**Computed defect formation energy, maximum shift of a host atom and outward shift of the neighbours of oxygen vacancies**

The table below covers 13 oxygen vacancies. Its columns give the defect formation energy, maximum shift of a host atom and outward shift of the neighbours. None of these values was measured. They come from PBE calculations in VASP.

```
crystal,crystal structure,defect,defect formation energy (eV),max. shift of a host atom (Å),mean outward shift of neighbours (Å)
KCoO2,I-42d,"O vacancy, cell of 31 atoms",2.6,0.516,0.32
TaNbO5,Pm,"O vacancy (site 5 of 5), cell of 27 atoms",5.7,0.372,0.31
TaAsO5,P4/nmm,"O vacancy (next to 2 Ta), cell of 27 atoms",6.5,0.200,0.11
Ba2MgReO6,Fm-3m,"O vacancy, cell of 29 atoms",4.9,0.120,0.07
BaZrO3,P4/mmm,"O vacancy (site 1 of 2), +1.5% biaxial strain in the (001) plane, cell of 29 atoms",6.5,0.043,0.04
Y2O3,P-3m1,"O vacancy (4-fold site), +1% biaxial strain in the (0001) plane, cell of 29 atoms",6.4,0.061,0.00
ZrHf3O8,P1,"O vacancy (site 1 of 8), cell of 23 atoms",6.1,0.086,-0.01
MgZnO2,R-3m,"O vacancy, cell of 27 atoms",4.9,0.256,-0.07
Zr3HfO8,Pmm2,"O vacancy (site 5 of 6), cell of 23 atoms",6.0,0.097,-0.08
Al3GaO6,R-3,"O vacancy, cell of 39 atoms",5.6,0.907,-0.09
HfWO4,P4/mmm,"O vacancy, cell of 23 atoms",3.0,0.551,-0.13
LaYTa2O8,P2,"O vacancy (site 2 of 4), cell of 23 atoms",6.5,0.296,-0.16
SiO2,Ima2,"O vacancy (site 3 of 3), cell of 35 atoms",1.0,0.354,-0.35
```

There is no clear link between the outward shift of the neighbours and the maximum shift of a host atom here. Each defect is neutral. Its energy is counted for atoms exchanged with the pure elements.